## Results for films with (010) faces that contain phosphorus: electron affinity and ionisation energy

The table lists the electron affinity and ionisation energy of 8 films with (010) faces that contain phosphorus, calculated with HSE06@PBE in GPAW 26.7.0. Structures come from a prior relaxation with PBEsol.

| crystal | crystal structure | film | electron affinity (eV) | ionisation energy (eV) |
|---|---|---|---|---|
| Al2InAs2P(010) | Cm | 8.1 Å | 3.81 | 5.74 |
| GaIn2P3(010) | Imm2 | 6.1 Å | 4.26 | 5.42 |
| Al3AsP2(010) | Imm2 | 17.6 Å | 4.30 | 5.94 |
| AlB3PN3(010) | Cm | 4.2 Å | 4.34 | 5.87 |
| AlGa4InAs2P4(010) | Cm | 11.9 Å | 4.13 | 5.58 |
| AlGaInP3(010) | Cm | 5.9 Å | 4.70 | 5.90 |
| Ga2AsP(010) | Cm | 17.6 Å | 3.61 | 5.42 |
| Ga5As3P2(010) | Cm | 7.9 Å | 3.78 | 5.47 |

The largest electron affinity in the table belongs to AlGaInP3(010), at 4.70 eV, and the smallest to Ga2AsP(010), at 3.61 eV. In most pairs, the crystal with the larger electron affinity also has the higher ionisation energy. GaIn2P3(010) and Al2InAs2P(010) run against this tendency: GaIn2P3(010) has the larger electron affinity (4.26 eV against 3.81 eV), yet its ionisation energy is lower, 5.42 eV against 5.74 eV.